Calculated Poisson's ratio, elastic constant C11 and minimum direct gap of crystals that contain tin

Each of the 7 crystals that contain tin in the table has its Poisson's ratio, elastic constant C11 and minimum direct gap from a calculation with LDA, run in SIESTA.

| crystal | Poisson's ratio | C11 (GPa) | minimum direct gap (eV) |
|---|---|---|---|
| SiSn (zinc blende) | 0.2418 | 102 | 0.7 |
| HfSnS4 (P-3m1) | 0.2307 | 144 | 1.4 |
| Si2GeSn (P-4m2) | 0.2302 | 138 | 0.2 |
| SiSn (P6_3mc) | 0.2412 | 123 | 0.4 |
| Ba2TiSnO6 (Fm-3m) | 0.2353 | 326 | 3.0 |
| TiSnF6 (Fm-3m) | 0.3915 | 161 | 2.7 |
| SrSnO3 (cubic perovskite) | 0.2408 | 341 | 2.0 |

Crystals with a higher elastic constant C11 mostly have a larger minimum direct gap as well. Compare Si2GeSn with SiSn (zinc blende): a higher elastic constant C11 for Si2GeSn (138 GPa against 102 GPa) comes with a smaller minimum direct gap (0.2 eV against 0.7 eV). The 3 crystals that contain silicon have a mean minimum direct gap of 0.4 eV, the others one of 2.3 eV. The largest minimum direct gap belongs to Ba2TiSnO6 (3.0 eV), the smallest minimum direct gap to Si2GeSn (0.2 eV).